## Formation energy, density and volume per atom of crystals of two elements

Computed with MACE-MPA-0 (MACE): formation energy, density and volume per atom for 6 crystals of two elements. Only the mean atomic mass is not a calculated value. It follows from the formula.

\begin{tabular}{lrrrrr}
\hline
crystal & structure & formation energy (eV/atom) & density (g/cm³) & mean atomic mass (u) & volume per atom (Å³) \\
\hline
ScB2 & P6/mmm & -0.8589 & 3.7 & 22.2 & 10.0 \\
CrN & rock salt & -0.3867 & 6.3 & 33.0 & 8.7 \\
Cu3Ge & P-6m2 & 0.1321 & 8.2 & 65.8 & 13.4 \\
PdIr3 & Cu3Au type & 0.1588 & 19.5 & 170.8 & 14.5 \\
NiRu2 & fluorite & 0.7214 & 9.8 & 86.9 & 14.8 \\
Sn6C5 & C2/m & 1.1275 & 7.7 & 70.2 & 15.2 \\
\hline
\end{tabular}

The volume per atom ranges from 8.7 Å³ for CrN to 15.2 Å³ for Sn6C5. A larger volume per atom usually goes with a higher formation energy. ScB2 and CrN go against this: ScB2 has the larger volume per atom (10.0 Å³ vs 8.7 Å³), yet its formation energy is lower (-0.8589 eV/atom vs -0.3867 eV/atom).